### Calculated density of states near the Fermi level, formation energy and volume per atom of crystals of space group P-3m1 that contain carbon

The table below summarises the density of states near the Fermi level, formation energy and volume per atom of 6 crystals of space group P-3m1 that contain carbon. All values were obtained from PBE calculations performed in CP2K 2026.2.

```json
[
  {"crystal": "TiTaCrC", "DOS within 0.2 eV of the Fermi level (states/eV per atom)": 1.0, "formation energy (eV/atom)": -0.167, "volume per atom (Å³)": 13.06},
  {"crystal": "TaCrWC", "DOS within 0.2 eV of the Fermi level (states/eV per atom)": 0.9, "formation energy (eV/atom)": 0.035, "volume per atom (Å³)": 13.11},
  {"crystal": "HfNbAlC", "DOS within 0.2 eV of the Fermi level (states/eV per atom)": 0.3, "formation energy (eV/atom)": -0.665, "volume per atom (Å³)": 15.72},
  {"crystal": "ZrNb2C3", "DOS within 0.2 eV of the Fermi level (states/eV per atom)": 0.3, "formation energy (eV/atom)": -0.715, "volume per atom (Å³)": 11.92},
  {"crystal": "Zr3CN2", "DOS within 0.2 eV of the Fermi level (states/eV per atom)": 0.3, "formation energy (eV/atom)": -1.568, "volume per atom (Å³)": 12.59},
  {"crystal": "HfTi2C3", "DOS within 0.2 eV of the Fermi level (states/eV per atom)": 0.1, "formation energy (eV/atom)": -0.928, "volume per atom (Å³)": 10.90}
]
```

HfNbAlC shows the largest volume per atom of the set (15.72 Å³). At the other end lies HfTi2C3, with 10.90 Å³. A larger volume per atom is, for the most part, accompanied by a higher formation energy. Comparing HfNbAlC with TiTaCrC illustrates a departure from the trend. With a volume per atom of 15.72 Å³ against 13.06 Å³, HfNbAlC might be expected to follow the pattern, yet its formation energy of -0.665 eV/atom is lower than the -0.167 eV/atom found for TiTaCrC.